Table of formation energy, mean nearest-neighbour distance, minimum direct gap and density, crystals that contain aluminium

Below are formation energy, mean nearest-neighbour distance, minimum direct gap and density of 8 crystals that contain aluminium. The values come from PBE+D3 calculations run in CP2K.

```
crystal,formation energy (eV/atom),mean nearest-neighbour distance (Å),minimum direct gap (eV),density (g/cm³)
ZnAl2S4 (I-4),-1.17,2.274,3.29,2.864
Al4SbAs2P (P-42m),-0.42,2.462,0.68,3.542
Al5Sb4P (R3m),-0.20,2.583,0.26,3.905
AlHO2 (Cmc2_1),-2.36,1.455,5.44,3.119
AlBPN (P3m1),-0.83,1.771,1.40,3.006
Al3Sb2As (I-4m2),-0.26,2.594,1.02,4.019
AlB5As6 (P-62m),0.46,2.000,0.53,3.735
Al4Sb3P (R3m),-0.24,2.564,0.27,3.818
```

Density is highest for Al3Sb2As, at 4.019 g/cm³, and lowest for ZnAl2S4, at 2.864 g/cm³. Density and mean nearest-neighbour distance tend to rise together: where density is higher, mean nearest-neighbour distance is usually larger.

The tendency does not hold for AlHO2 and ZnAl2S4. Despite a higher density (3.119 g/cm³ against 2.864 g/cm³), AlHO2 has a smaller mean nearest-neighbour distance, 1.455 Å against 2.274 Å. The 4 crystals that contain antimony have a mean density of 3.821 g/cm³. The others average 3.181 g/cm³.